## A comparison of maximum gap near the Fermi level and maximum atomic spin moment across point defects in crystals that contain magnesium

For 8 point defects in crystals that contain magnesium, the maximum gap near the Fermi level and maximum atomic spin moment were calculated with B3LYP, using VASP 6.6.1, and the results are collected in the following table. The crystal structures had been relaxed beforehand with r2SCAN.

```
crystal	crystal structure	defect	max. gap near the Fermi level (eV)	max. spin moment of an atom (μB)
MgSe	zinc blende	Ag-doped, cell of 54 atoms	2.727	0.17
Mg3ZnO4	Cmmm	Mg vacancy (site 1 of 2), cell of 31 atoms	4.135	0.26
Mg2SeS	P-4m2	P-doped, cell of 32 atoms	2.789	0.31
Mg4SiSnO8	F-43m	Mg vacancy, cell of 27 atoms	2.894	0.50
KMgF3	cubic perovskite	F vacancy, cell of 39 atoms	6.407	0.04
MgTe	wurtzite	In-doped, cell of 36 atoms	1.661	0.24
Mg4HfTiO8	P222_1	Mg vacancy (site 2 of 3), cell of 27 atoms	3.007	0.55
MgCr2O4	spinel	25% Mn	2.408	3.72
```

Within this set, the largest maximum atomic spin moment belongs to MgCr2O4 with 25% Mn (3.72 μB), while the smallest maximum atomic spin moment is found for the F vacancy in KMgF3 (0.04 μB). Within this set of crystals, the maximum atomic spin moment does not appear to depend on the maximum gap near the Fermi level in any systematic way. Separating out the 4 crystals that contain oxygen gives a mean maximum atomic spin moment of 1.26 μB for this group and 0.19 μB for the others.